# Band gaps of crystals that contain zinc

For 10 crystals that contain zinc, we calculate the band gaps with LAK, running the calculations in VASP, and collect the results in the table below. Before these calculations, PBE+D3(BJ) relaxes the crystal structures. Unlike the other columns, the mean atomic mass needs no calculation beyond the formula itself.

```
crystal,mean atomic mass (u),band gap (eV)
ZnSnO2 (I4mm),54.0,1.71
Zn2AsBr (P3m1),71.4,0.00
ZnCdAsCl (P3m1),72.0,0.00
Zn2PBr (P3m1),60.4,0.43
ZnSnO2 (P4mm),54.0,1.69
Zn2SbBr (P3m1),83.1,0.00
Zn2BiBr (P3m1),104.9,0.00
ZnSnS3 (P3m1),56.1,0.57
ZnSnS3 (R3c),56.1,1.18
Zn3CdSn2O6 (Pmm2),53.5,0.62
```

On average, the band gap comes to 1.15 eV for the 5 crystals that contain tin and to 0.09 eV for the rest. Sort the crystals by band gap, and their mean atomic masses mostly run the other way. The trend does not hold for ZnSnO2 (I4mm) and Zn3CdSn2O6. The band gap of ZnSnO2 (I4mm) (1.71 eV) exceeds that of Zn3CdSn2O6 (0.62 eV), while the mean atomic mass of ZnSnO2 (I4mm) (54.0 u) is higher than the 53.5 u of Zn3CdSn2O6.